For 12 crystals of space group P4/m, the table gives elastic constant C33 and lattice parameter c as calculated with PBEsol in the unnamed plane-wave code. Not all of these crystals need be makeable, and calculations of this kind cannot tell. Some exist only on paper.

| crystal | C33 (GPa) | c (Å) |
|---|---|---|
| Li2TiWO6 | 495 | 3.8132 |
| Li2HfWO6 | 485 | 3.9378 |
| Li2WGeO6 | 474 | 3.7873 |
| Li2ZrWO6 | 469 | 3.9447 |
| Li2NbVO6 | 455 | 3.8219 |
| Li2NbSbO6 | 447 | 3.9095 |
| Ti4NbRu5 | 435 | 3.0621 |
| Li2WPbO6 | 397 | 3.9605 |
| ReMoS6 | 297 | 4.5610 |
| Ta2Al3 | 205 | 4.0739 |
| Ta2Ga3 | 199 | 3.9819 |
| Ta2In3 | 175 | 4.5152 |

The highest elastic constant C33 in the table belongs to Li2TiWO6, 495 GPa, the lowest to Ta2In3, 175 GPa. In most cases, the crystals with the higher elastic constant C33 have the smaller lattice parameter c. Li2HfWO6 and Ti4NbRu5 run against this: Li2HfWO6 has the higher elastic constant C33 (485 GPa against 435 GPa), yet its lattice parameter c is larger (3.9378 Å against 3.0621 Å). The mean elastic constant C33 is 193 GPa among the 3 crystals that contain tantalum and 439 GPa among the rest.